Crystals of space group P2/m that contain selenium: densities of states near the Fermi level

Listed below are 7 crystals of space group P2/m that contain selenium with their densities of states near the Fermi level, as obtained from rVV10 calculations in VASP. Lattice parameters and atomic positions come from an earlier relaxation with PBE+D3(BJ). The mean atomic mass follows directly from the formula of each crystal and is not a result of the calculations.

```
crystal	DOS within 0.2 eV of the Fermi level (states/eV per atom)	mean atomic mass (u)
ZrWTe2Se2	0.559	114.7
ZrSnTe2Se2	0.389	103.8
ZrPtTe2Se2	0.322	116.6
ZrSnSe4	0.244	87.6
ScNbSe4	0.218	75.6
NbSbSe4	0.217	88.4
ZrSnSe2S2	0.204	72.0
```

The highest density of states near the Fermi level in the table belongs to ZrWTe2Se2 (0.559 states/eV per atom), the lowest density of states near the Fermi level to ZrSnSe2S2 (0.204 states/eV per atom). Where the density of states near the Fermi level is higher, the mean atomic mass is mostly higher as well. The tendency does not hold in every case. Compare ZrWTe2Se2 and ZrPtTe2Se2: the former has the higher density of states near the Fermi level (0.559 states/eV per atom against 0.322 states/eV per atom), but its mean atomic mass is lower (114.7 u against 116.6 u). Splitting the table into the 3 crystals that contain tellurium and the rest gives a mean density of states near the Fermi level of 0.423 states/eV per atom for the first group and 0.221 states/eV per atom for the second.